Below are 11 bismuth-doped crystals with their distance to the site's neighbours, change in volume per atom and substitution energy, each calculated in UPET 0.3.1 using PET-OMat-S.

| crystal | crystal structure | defect | mean distance to neighbours (Å) | change in volume (%) | substitution energy (eV) |
|---|---|---|---|---|---|
| ScInTe2 | R3m | Bi-doped, cell of 28 atoms | 3.061 | -0.20 | 1.6 |
| Sn2PbSe2S | P3m1 | Bi-doped, cell of 24 atoms | 2.977 | 0.37 | 0.8 |
| SiSn | R3m | Bi-doped, cell of 30 atoms | 2.813 | 1.25 | 0.8 |
| Si2Ge | P3m1 | Bi-doped, cell of 36 atoms | 2.670 | 2.07 | 1.6 |
| Si2Ge2SnC | P3m1 | Bi-doped, cell of 24 atoms | 2.483 | 2.16 | 1.3 |
| CaPd2Ge2 | I4/mmm | Bi-doped, −1.5% biaxial strain in the (001) plane, cell of 25 atoms | 2.774 | 2.37 | 0.9 |
| HfNbN2 | P-3m1 | Bi-doped, cell of 32 atoms | 2.424 | 2.89 | 5.7 |
| SiGeSn | P3m1 | Bi-doped, cell of 24 atoms | 2.841 | 3.26 | 0.6 |
| Zr2HfTiO8 | Pm | Bi-doped, cell of 48 atoms | 2.379 | 4.56 | 5.9 |
| ZrGeO4 | P4/nbm | Bi-doped, cell of 24 atoms | 2.145 | 5.84 | 3.4 |
| CoSi2 | fluorite | Bi-doped, cell of 24 atoms | 2.486 | 5.91 | 3.0 |

The change in volume per atom is largest for Bi-doped CoSi2, at 5.91 %, and smallest for Bi-doped ScInTe2, at -0.20 %. Sorting by distance to the site's neighbours roughly reverses the order by change in volume per atom: the larger the distance to the site's neighbours, the smaller the change in volume per atom, on the whole. Exceptions exist, among them Bi-doped SiGeSn and Bi-doped Si2Ge. The distance to the site's neighbours of Bi-doped SiGeSn is larger (2.841 Å versus 2.670 Å), while its change in volume per atom is larger (3.26 % versus 2.07 %). A further exception involves Bi-doped CoSi2 and Bi-doped HfNbN2. Of the two, Bi-doped CoSi2 has the larger distance to the site's neighbours (2.486 Å versus 2.424 Å) and yet the larger change in volume per atom (5.91 % versus 2.89 %). Compare Bi-doped Si2Ge2SnC and Bi-doped CoSi2. Their distances to the site's neighbours nearly match at 2.483 Å and 2.486 Å, while their changes in volume per atom stand clearly apart at 2.16 % and 5.91 %.

All defects here carry no charge, and their energies assume exchange of atoms with the pure elements.